**Calculated volume per atom and density for crystals that contain nitrogen**

For 14 crystals that contain nitrogen, the volume per atom and density were calculated with TPSS using VASP 6.6.1, and the results are collected in the table below. No calculation was needed for the mean atomic mass, which is obtained from the formula.

```
crystal    structure  volume per atom (Å³)  mean atomic mass (u)  density (g/cm³)
Mn2Hg2N         Cmmm                17.408                 105.0           10.017
AlIn3Sb3N        R3m                27.834                  93.8            5.598
W2MoN3         P-62c                10.218                  84.3           13.695
ZrWN2            P-6                11.850                  75.8           10.618
HfMoN2          P312                10.943                  75.6           11.474
GaInN2           R3m                13.769                  53.1            6.408
GaInN2        P4/mmm                11.456                  53.1            7.702
ZnSnN2          P3m1                13.946                  53.0            6.314
Zr2TiN3        P-3m1                11.270                  45.4            6.688
Ge3N4          Fd-3m                10.341                  39.1            6.283
GaAlN2        Pmn2_1                11.063                  31.2            4.680
ZnSiN2          R-3m                 8.683                  30.4            5.808
B3AsPN            Cm                10.506                  25.4            4.013
Al2PN            R3m                15.136                  24.7            2.714
```

W2MoN3 has the highest density in the table, at 13.695 g/cm³, whereas the lowest density belongs to Al2PN, at 2.714 g/cm³. Crystals with a higher mean atomic mass tend to have a higher density as well, although the trend is not perfect. The trend does not hold everywhere. Compare AlIn3Sb3N and Zr2TiN3, with a mean atomic mass of 93.8 u and 45.4 u respectively. Although AlIn3Sb3N has the higher mean atomic mass, its density of 5.598 g/cm³ is lower than the 6.688 g/cm³ found for Zr2TiN3. AlIn3Sb3N is less dense than Zr2TiN3 even though its atoms are heavier. The reason is its larger volume per atom, 27.834 Å³ against 11.270 Å³, since density is simply mean atomic mass divided by volume per atom.